## Table of maximum atomic spin moment and formation energy for crystals of three elements

Below are the maximum atomic spin moment and formation energy of 11 crystals of three elements. All values come from PBE calculations run in VASP 6.6.1.

```json
[
  {"crystal": "Mn2CoNi", "structure": "Pmmm", "max. spin moment of an atom (μB)": 2.52, "formation energy (eV/atom)": -0.038},
  {"crystal": "Mn9Ge4B2", "structure": "I-42m", "max. spin moment of an atom (μB)": 2.47, "formation energy (eV/atom)": -0.181},
  {"crystal": "Cs2NiP2", "structure": "Cmcm", "max. spin moment of an atom (μB)": 0.00, "formation energy (eV/atom)": -0.472},
  {"crystal": "ScV5Si5", "structure": "C2/m", "max. spin moment of an atom (μB)": 0.00, "formation energy (eV/atom)": -0.613},
  {"crystal": "CrAsP4", "structure": "Pna2_1", "max. spin moment of an atom (μB)": 0.70, "formation energy (eV/atom)": 0.036},
  {"crystal": "Ti4Co4Ge7", "structure": "I4/mmm", "max. spin moment of an atom (μB)": 0.00, "formation energy (eV/atom)": -0.507},
  {"crystal": "YCo3Si2", "structure": "Imma", "max. spin moment of an atom (μB)": 0.00, "formation energy (eV/atom)": -0.724},
  {"crystal": "Ca2CoSi3", "structure": "Pnnm", "max. spin moment of an atom (μB)": 0.00, "formation energy (eV/atom)": -0.399},
  {"crystal": "Y3MnB7", "structure": "Cmcm", "max. spin moment of an atom (μB)": 0.29, "formation energy (eV/atom)": -0.615},
  {"crystal": "ZrMn6Ga6", "structure": "Immm", "max. spin moment of an atom (μB)": 1.86, "formation energy (eV/atom)": -0.195},
  {"crystal": "Fe3W3Ge2", "structure": "Pmmm", "max. spin moment of an atom (μB)": 2.25, "formation energy (eV/atom)": 0.173}
]
```

The formation energy and the maximum atomic spin moment tend to rise together: a higher formation energy usually goes with a larger maximum atomic spin moment. Cs2NiP2 departs from this pattern relative to Y3MnB7. Its formation energy is higher, −0.472 eV/atom against −0.615 eV/atom, while its maximum atomic spin moment is smaller, 0.00 μB against 0.29 μB. The 3 crystals that contain silicon have a mean formation energy of −0.579 eV/atom, the others one of −0.225 eV/atom.